**A survey of point defects in crystals that contain gallium by calculated gap between filled and empty levels, outward shift of the neighbours and maximum shift of a host atom**

Calculations with PBE+D3(BJ) in GPAW supply the gap between filled and empty levels, outward shift of the neighbours and maximum shift of a host atom of the 11 point defects in crystals that contain gallium gathered in the following table.

```
crystal     crystal structure                                                                                                 defect  gap between filled and empty levels (eV)  mean outward shift of neighbours (Å)  max. shift of a host atom (Å)
Ga2InSe3                 P3m1                                                             In vacancy (site 2 of 2), cell of 35 atoms                                      0.00                                  -0.7                          1.289
Ga4Te2SeS                P3m1                                                             Se vacancy (site 1 of 2), cell of 47 atoms                                      0.13                                  -0.4                          0.397
Ga6TeSe5                   Cm                                                             Ga vacancy (site 6 of 6), cell of 35 atoms                                      0.00                                  -0.3                          1.185
GaInSe2                   R3m                  Se vacancy (next to 3 In), −1.6% biaxial strain in the (0001) plane, cell of 27 atoms                                      0.91                                  -0.3                          0.375
Ga2TeSe                 P-6m2                                                                           Se vacancy, cell of 31 atoms                                      0.00                                  -0.1                          0.439
Ga4Te3Se                 P3m1                                                                    Te-on-Se antisite, cell of 32 atoms                                      0.17                                   0.1                          0.082
Ga4TeSe2S                P3m1                                                                     Te-on-S antisite, cell of 32 atoms                                      0.51                                   0.1                          0.107
Ga2TeS                  P-6m2                           Te-on-S antisite, +1.5% biaxial strain in the (0001) plane, cell of 32 atoms                                      0.04                                   0.1                          0.116
GaIn3TeSe3               P3m1                                                                    In-on-Ga antisite, cell of 32 atoms                                      0.31                                   0.1                          0.204
GaInS2                  P-3m1                          S-on-Ga antisite, +0.75% biaxial strain in the (0001) plane, cell of 32 atoms                                      0.00                                   0.1                          0.652
Ga2SeS                 P6_3mc  Se-on-Ga antisite (next to 1 Ga and 3 Se), −1.5% biaxial strain in the (0001) plane, cell of 32 atoms                                      0.00                                   0.2                          1.178
```

Crystals with a larger maximum shift of a host atom mostly have a smaller gap between filled and empty levels. One exception is the Se vacancy in GaInSe2: its maximum shift of a host atom is larger than that of the Te-on-Se antisite in Ga4Te3Se (0.375 Å against 0.082 Å), yet its gap between filled and empty levels, 0.91 eV, is larger than that of the Te-on-Se antisite in Ga4Te3Se, 0.17 eV.